Calculated volume per atom, formation energy, density and maximum atomic spin moment for crystals of four elements

Below are the volume per atom, formation energy, density and maximum atomic spin moment for 11 crystals of four elements. All values are my own calculations, done with PBEsol in VASP 6.6.1.

| crystal | structure | volume per atom (Å³) | formation energy (eV/atom) | density (g/cm³) | max. spin moment of an atom (μB) |
|---|---|---|---|---|---|
| Hf2VMn4W | R-3m | 13.54 | -0.164 | 12.440 | 0.2 |
| ZrTi2NbO8 | P-4m2 | 10.22 | -3.021 | 5.522 | 0.3 |
| La2NiP2Se | P-6m2 | 29.52 | -0.711 | 4.476 | 1.0 |
| Nb3Al4Co3Cu2 | C222 | 13.90 | -0.023 | 6.873 | 1.2 |
| MnFe2CoB2 | Cmm2 | 8.51 | -0.375 | 8.036 | 1.4 |
| ZrNb4CrN6 | P3m1 | 10.34 | -1.222 | 8.012 | 2.1 |
| MnCoNi2B2 | Cm | 8.64 | -0.298 | 8.098 | 2.2 |
| SrFeAgO3 | P2/m | 14.47 | -1.495 | 5.725 | 2.6 |
| FeCoNiPt | Imm2 | 11.90 | -0.068 | 12.853 | 2.7 |
| CaCr4CoO8 | F-43m | 10.89 | -1.947 | 4.738 | 2.9 |
| La2MnCoPb2 | P-4m2 | 24.86 | -0.178 | 8.975 | 3.5 |

Of all entries, FeCoNiPt comes out with the highest density (12.853 g/cm³). The lowest density is that of La2NiP2Se, at 4.476 g/cm³. Sorting by formation energy roughly sorts by density too, since higher formation energies tend to come with higher densities. I note Nb3Al4Co3Cu2 against MnCoNi2B2 as an exception: the formation energy is -0.023 eV/atom vs. -0.298 eV/atom, so the formation energy of Nb3Al4Co3Cu2 is higher, while its density, 6.873 g/cm³, is lower than the 8.098 g/cm³ I get for MnCoNi2B2. Mean density: 5.328 g/cm³ for the 3 crystals that contain oxygen, 8.720 g/cm³ for the others.